In SIESTA 5.4.2, with PBE, the density and formation energy were calculated for 13 crystals of three elements, and the table reports the results.

```
crystal	structure	density (g/cm³)	formation energy (eV/atom)
HfMoN2	P-6m2	11.41	-1.12
NiAuSn2	P-3m1	10.03	-0.12
In3Au3Sb2	Pmm2	9.31	0.01
V2Pb3O7	I4/mmm	8.78	-1.79
TiAlRu2	Heusler	8.11	-0.77
CrMoN2	P3m1	7.97	-0.62
TiMoN	I-4m2	7.23	-0.97
LaScO3	Pnma	5.68	-3.70
Ta3VSe10	Cm	5.60	-0.31
ZrAlC2	R-3m	5.08	-0.11
NbSiC2	P6_3mc	4.78	0.11
Zn4Se3S	Cm	4.74	-0.69
Na4TaO4	I4/m	3.93	-1.88
```

At 11.41 g/cm³, the density of HfMoN2 is the highest in the set. That of Na4TaO4, 3.93 g/cm³, is the lowest. For these crystals, knowing the density says little about the formation energy. The 3 crystals that contain molybdenum have a mean density of 8.87 g/cm³, the others one of 6.60 g/cm³.